We ran PET-MAD-S 1.6 calculations in UPET 0.3.1 for 11 crystals of two elements, and the table shows the resulting maximum zone-centre phonon frequency without LO shift, mean nearest-neighbour distance and minimum optical phonon frequency. No calculation was needed for the mean atomic mass, because it is set by the formula of each crystal.

| crystal | structure | mean atomic mass (u) | max. phonon at Γ, no LO shift (cm⁻¹) | mean nearest-neighbour distance (Å) | min. optical phonon at Γ (cm⁻¹) |
|---|---|---|---|---|---|
| Al2Ga | CdI2 type | 41 | 269 | 2.82 | 73.0 |
| NbMo5 | Cmmm | 95 | 223 | 2.72 | 68.7 |
| Cu2S | Pn-3m | 53 | 426 | 2.13 | −45.1 |
| TiSi2 | fluorite | 35 | 294 | 2.56 | 213.3 |
| SiGe | Ama2 | 50 | 474 | 2.38 | 76.0 |
| Si5C3 | P-43m | 22 | 709 | 1.98 | 275.1 |
| LaGa2 | P6/mmm | 93 | 218 | 2.77 | −68.7 |
| TaIr2 | P6_422 | 188 | 189 | 2.69 | −84.9 |
| MoP2 | Cmc2_1 | 53 | 485 | 2.27 | 198.6 |
| La3Ge7 | Cmmm | 93 | 189 | 2.94 | −91.9 |
| OsAs2 | Pnnm | 113 | 320 | 2.46 | 126.7 |

At the upper end of the minimum optical phonon frequency range is Si5C3, with 275.1 cm⁻¹. At the lower end is La3Ge7, with −91.9 cm⁻¹. Looking at maximum zone-centre phonon frequency without LO shift and minimum optical phonon frequency side by side, most crystals with a higher maximum zone-centre phonon frequency without LO shift also show a higher minimum optical phonon frequency. The trend does not hold for SiGe and TiSi2. SiGe has a higher maximum zone-centre phonon frequency without LO shift than TiSi2 (474 cm⁻¹ and 294 cm⁻¹). Its minimum optical phonon frequency of 76.0 cm⁻¹ is still lower than the 213.3 cm⁻¹ of TiSi2.

Negative values in this phonon table are how the workflow reports imaginary frequencies. If one appears, the structure is not stable in the form given here.